Densities of states near the Fermi level of crystals of space group P-3m1

The values of densities of states near the Fermi level shown here for 9 crystals of space group P-3m1 were obtained from calculations with LDA, run in GPAW 26.7.0. Structural relaxation was carried out in advance with PBE, and the values were calculated for those structures. The mean atomic mass depends only on the formula of a crystal and is therefore not part of the calculated results.

| crystal | DOS within 0.2 eV of the Fermi level (states/eV per atom) | mean atomic mass (u) |
|---|---|---|
| NiPd | 2.06 | 82.56 |
| Al3Cu2 | 0.29 | 41.61 |
| Si2C | 0.18 | 22.73 |
| CoNi2Si6 | 0.20 | 38.31 |
| TaNb2C3 | 0.34 | 67.13 |
| LiCuSn2 | 0.35 | 76.98 |
| NiCu3Pt2 | 0.87 | 106.58 |
| In3Pd2 | 0.33 | 111.46 |
| AlGaHg2O4 | 0.47 | 70.24 |

Of all the entries, NiPd reaches the highest density of states near the Fermi level and Si2C the lowest, with 2.06 states/eV per atom and 0.18 states/eV per atom respectively. In most pairs of crystals, the one with the higher mean atomic mass also has the higher density of states near the Fermi level. The comparison of In3Pd2 with AlGaHg2O4 runs against the tendency: the mean atomic mass of In3Pd2 is higher (111.46 u against 70.24 u), whereas its density of states near the Fermi level is lower (0.33 states/eV per atom against 0.47 states/eV per atom). Averaged over the 3 crystals that contain nickel, the density of states near the Fermi level is 1.04 states/eV per atom, while the remaining crystals average 0.33 states/eV per atom.